### Calculated minimum direct gap, ionisation energy and electron affinity for films with (010) faces that contain phosphorus

The minimum direct gap, ionisation energy and electron affinity in this table come from revPBE calculations in GPAW 26.7.0 and cover 7 films with (010) faces that contain phosphorus. Before these calculations, the structures had been relaxed with PBEsol.

```
crystal,crystal structure,film,minimum direct gap (eV),ionisation energy (eV),electron affinity (eV)
Ga5As3P2(010),Cm,3.9 Å,1.92,5.152,3.4
Al3SbAsP(010),Cm,4.1 Å,2.03,5.324,3.5
GaIn2AsP2(010),Imm2,8.2 Å,1.11,4.928,3.8
AlGa3As2P2(010),Cm,7.9 Å,1.61,5.194,4.0
Al3As2P(010),Cc,17.9 Å,1.41,5.352,4.4
Al3Ga2AsP4(010),Cm,5.8 Å,0.64,5.349,4.9
Ga2InP3(010),Imm2,5.9 Å,0.91,5.288,5.0
```

- The largest minimum direct gap in the table belongs to Al3SbAsP(010) (2.03 eV), the smallest to Al3Ga2AsP4(010) (0.64 eV).
- I see a general tendency for a larger minimum direct gap to go with a smaller electron affinity.
- One case against the trend: for Al3SbAsP(010) the minimum direct gap is 2.03 eV and the electron affinity is 3.5 eV, for Ga5As3P2(010) the minimum direct gap is 1.92 eV and the electron affinity is 3.4 eV. The larger minimum direct gap here comes with the larger electron affinity.